Here are 9 crystals of space group C2 with their band gaps. The values come from LDA calculations run in CP2K 2026.2. All structures come from an earlier relaxation with PBEsol. The mean atomic mass column isn't a calculated result. It follows directly from the formula. Keep in mind that LDA usually gives band gaps below the measured ones.

| crystal | mean atomic mass (u) | band gap (eV) |
|---|---|---|
| Cd2Pb2Sb3P | 129.43 | 0.00 |
| Cd2Sn2Sb3P | 107.31 | 0.00 |
| Cu5Sn2Te7 | 103.45 | 0.00 |
| Ni3Sb2PBr | 75.78 | 0.00 |
| YSc2Al3N6 | 28.65 | 0.73 |
| YSc2Ga3N6 | 39.34 | 1.34 |
| YSc2In3N6 | 50.61 | 1.60 |
| YSc2B3N6 | 24.61 | 1.96 |
| SiC3O8 | 16.01 | 6.47 |

- Band gap and mean atomic mass tend to move in opposite directions here. The crystals with a larger band gap mostly show a lower mean atomic mass.
- Compare YSc2In3N6 and YSc2Al3N6: YSc2In3N6 has a band gap of 1.60 eV and YSc2Al3N6 one of 0.73 eV, so YSc2In3N6 has the larger band gap. Its mean atomic mass is higher, though: 50.61 u for YSc2In3N6, 28.65 u for YSc2Al3N6.
- With only one element changing down its group, the band gap goes up and down: YSc2B3N6 1.96 eV, YSc2Al3N6 0.73 eV, YSc2Ga3N6 1.34 eV, YSc2In3N6 1.60 eV.
- 3 of the crystals contain phosphorus. Their band gap averages 0.00 eV, while the others come to 2.02 eV.